### On the band gap and volume per atom of crystals that contain magnesium

In this table you will find 10 crystals that contain magnesium. I computed their band gap and volume per atom with r2SCAN, running VASP 6.6.1.

\begin{tabular}{lrrr}
\hline
crystal & structure & band gap (eV) & volume per atom (Å³) \\
\hline
Mg10TlPb & C2 & 0.000 & 23.0 \\
MgSnSeS & Pmm2 & 0.000 & 23.8 \\
Mg3Cd5Si4 & P-43m & 0.000 & 21.4 \\
MgZnSn2As4 & Ama2 & 0.000 & 26.5 \\
MgZn5Te6 & P-31m & 0.000 & 24.2 \\
Mg3Sb2As2P2 & P-42m & 0.000 & 26.7 \\
MgHfN2 & I4\_1/amd & 1.246 & 11.1 \\
MgIr2O4 & spinel & 1.558 & 11.7 \\
Mg2ZnCdS4 & C2/m & 1.823 & 18.0 \\
MgC2 & P4\_2/mnm & 2.881 & 12.7 \\
\hline
\end{tabular}

Of the crystals in the table, Mg3Sb2As2P2 has the largest volume per atom (26.7 Å³) and MgHfN2 the smallest (11.1 Å³). As a rough rule, the larger the band gap, the smaller the volume per atom, with some exceptions. Compare Mg2ZnCdS4 and MgHfN2. The band gap is 1.823 eV for Mg2ZnCdS4 and 1.246 eV for MgHfN2, the volume per atom 18.0 Å³ and 11.1 Å³. Here the crystal with the larger band gap has the larger volume per atom, contrary to the trend.